Computed formation energy, density of states near the Fermi level and volume per atom for crystals of space group P-6m2

For this table we took 16 crystals of space group P-6m2 and ran PBEsol calculations in VASP to get their formation energy, density of states near the Fermi level and volume per atom. The mean atomic mass column came from the formulas, not from the calculations.

```
crystal    mean atomic mass (u)  formation energy (eV/atom)  DOS within 0.2 eV of the Fermi level (states/eV per atom)  volume per atom (Å³)
CsLaTi2S6                    56                       -1.45                                                       0.28                21.141
Nb2VN3                       46                       -1.33                                                       0.15                 9.935
Zr4AlSiN2                    56                       -1.27                                                       0.39                15.603
Nb2MoCN2                     54                       -0.80                                                       0.31                10.568
Sc2GaAs2P                    57                       -0.50                                                       0.34                24.615
ScVInC                       56                       -0.49                                                       0.50                15.048
HfVNi6                       73                       -0.36                                                       0.73                11.600
Cr4AlGaC2                    41                       -0.22                                                       0.79                10.763
CuPd2Sb                     100                       -0.09                                                       0.47                17.725
Ti2P4Se                      43                       -0.07                                                       0.60                22.113
LiCd7                        99                       -0.05                                                       0.28                20.113
AgAu4Sb                     170                        0.04                                                       0.30                18.346
CoRe6Mo                     159                        0.06                                                       0.84                14.143
Mn6CoMo                      61                        0.07                                                       1.35                10.950
NiRu2Mo                      89                        0.13                                                       1.31                13.243
BaLa2Zr                     127                        0.23                                                       1.48                33.280
```

Looking down the formation energy column, BaLa2Zr came out on top with 0.23 eV/atom, while CsLaTi2S6 was at the other end with -1.45 eV/atom. We saw density of states near the Fermi level follow formation energy in the main, so that a higher formation energy usually went with a higher density of states near the Fermi level. An exception we marked was LiCd7. Its formation energy of -0.05 eV/atom was higher than the -0.49 eV/atom of ScVInC, but its density of states near the Fermi level of 0.28 states/eV per atom came out lower than the 0.50 states/eV per atom of ScVInC. Among the 3 crystals that contain nitrogen, the average formation energy was -1.13 eV/atom, against -0.21 eV/atom among all the others.